Here we look at 7 iridium-doped crystals. Their maximum atomic spin moment and density of states near the Fermi level were calculated with PBE in VASP and are given in the table.

| crystal | crystal structure | defect | max. spin moment of an atom (μB) | DOS within 0.4 eV of the Fermi level (states/eV per atom) |
|---|---|---|---|---|
| MnFe6Co | P4/mmm | Ir-doped, cell of 32 atoms | 2.373 | 0.97 |
| FeNi6Pt | P4/mmm | Ir-doped, cell of 32 atoms | 2.890 | 1.23 |
| CoSi | CsCl type | Ir-doped, cell of 32 atoms | 0.667 | 0.66 |
| CoNiPt | P3m1 | Ir-doped, cell of 27 atoms | 1.862 | 1.22 |
| Fe3Co5Pt2 | P4/mmm | Ir-doped, cell of 40 atoms | 2.790 | 0.88 |
| Al3CoNiPt | C2/m | Ir-doped, cell of 24 atoms | 0.642 | 0.52 |
| Fe4Ni3Pt | Cmmm | Ir-doped, cell of 32 atoms | 2.722 | 0.82 |

Ir-doped FeNi6Pt has the highest density of states near the Fermi level here, 1.23 states/eV per atom, while Ir-doped Al3CoNiPt has the lowest density of states near the Fermi level, 0.52 states/eV per atom. On the whole, the density of states near the Fermi level goes up with the maximum atomic spin moment: where the maximum atomic spin moment is larger, the density of states near the Fermi level tends to be higher too. Not every pair fits. Ir-doped Fe3Co5Pt2 has a maximum atomic spin moment of 2.790 μB and Ir-doped CoNiPt one of 1.862 μB, so the maximum atomic spin moment of Ir-doped Fe3Co5Pt2 is larger, but the density of states near the Fermi level of Ir-doped Fe3Co5Pt2 is lower: 0.88 states/eV per atom, compared with 1.22 states/eV per atom for Ir-doped CoNiPt.